### Results for sulfur-doped crystals: change in volume per atom, substitution energy and distance to the site's neighbours

SevenNet-l3i5 calculations in SevenNet 0.13.0 give the change in volume per atom, substitution energy and distance to the site's neighbours shown below for 10 sulfur-doped crystals.

```
crystal	crystal structure	defect	change in volume (%)	substitution energy (eV)	mean distance to neighbours (Å)
Ti4NbN5	C2/m	S-doped, cell of 30 atoms	3.01	1.820	2.35
Ti3Nb2N5	C2/m	S-doped, cell of 30 atoms	2.79	1.375	2.37
In2AsN	P3m1	S-doped, cell of 36 atoms	3.57	-2.049	2.69
Zr4C3N	R-3m	S-doped, cell of 32 atoms	2.70	1.170	2.52
MgGeN2	R-3m	S-doped, cell of 28 atoms	5.52	1.493	2.37
Sc3InN4	Fmmm	S-doped, cell of 32 atoms	3.31	0.685	2.47
Hf5C2N3	R-3m	S-doped, cell of 30 atoms	2.01	-0.218	2.45
Al2SbAs	P-4m2	S-doped, cell of 32 atoms	-0.75	-0.062	2.49
WMoB4	R3m	S-doped, cell of 24 atoms	2.72	1.865	1.98
Ge3N4	Fd-3m	S-doped, cell of 28 atoms	5.13	1.716	2.31
```

Values of substitution energy run from −2.049 eV (S-doped In2AsN) up to 1.865 eV (S-doped WMoB4). Broadly, a crystal with a larger distance to the site's neighbours has a lower substitution energy. An exception: S-doped Zr4C3N has the larger distance to the site's neighbours (2.52 Å against 2.45 Å for S-doped Hf5C2N3) but a higher substitution energy (1.170 eV against −0.218 eV).